We calculate the maximum atomic spin moments of 7 crystals of two elements with mBEEF, running VASP, and collect the results in this table. The crystal structures come from an earlier relaxation with PBEsol. The mean atomic mass does not come from the calculations. It follows directly from the formula.

| crystal | mean atomic mass (u) | max. spin moment of an atom (μB) |
|---|---|---|
| MnS (wurtzite) | 43.5 | 4.5 |
| CoNi (P4/mmm) | 58.8 | 1.9 |
| Mn3Pt (P-4m2) | 90.0 | 3.6 |
| Gd2O3 (P-3m1) | 72.5 | 6.8 |
| YCo2 (cubic Laves) | 68.9 | 1.2 |
| MnN (I4/mmm) | 34.5 | 3.5 |
| Nb2Co7 (C2/m) | 66.5 | 1.5 |

In these data, the mean atomic mass does not follow the maximum atomic spin moment in any clear way. For the 3 crystals that contain cobalt, the maximum atomic spin moment averages 1.5 μB, compared with 4.6 μB for the rest. The table's largest maximum atomic spin moment belongs to Gd2O3 (6.8 μB), its smallest to YCo2 (1.2 μB).